# Crystals that contain cobalt: mean nearest-neighbour distance, bulk modulus and shear modulus

The table below lists 7 crystals that contain cobalt with their mean nearest-neighbour distance, bulk modulus and shear modulus, all calculated with PET-OMat-S in UPET.

```
crystal     structure  mean nearest-neighbour distance (Å)  bulk modulus (GPa)  shear modulus (GPa)
CoNi3B4            Pm                               1.9583               267.2                111.7
Nb3Co6CuW3         Cm                               2.5023               219.2                103.0
Co3IrSi3Ge         R3                               2.3519               201.2                 83.9
Co6NiCu            Pm                               2.4638               180.7                 85.1
Al3Co            R-3m                               2.5448               103.2                 51.3
Mn7Co            Pmmm                               2.4949                92.9                 79.5
Y2AlCo2As        P4mm                               2.5911                67.7                 39.6
```

The mean nearest-neighbour distance and the shear modulus tend to move in opposite directions in this table. Compare Nb3Co6CuW3 with Co3IrSi3Ge: at 2.5023 Å against 2.3519 Å, the mean nearest-neighbour distance of Nb3Co6CuW3 is larger, while its shear modulus of 103.0 GPa is higher than the 83.9 GPa of Co3IrSi3Ge. CoNi3B4 sits at the low end with a mean nearest-neighbour distance of 1.9583 Å, and Y2AlCo2As at the high end with 2.5911 Å. Calculations of this kind do not show whether all of these crystals can be made, and some of them exist only on paper.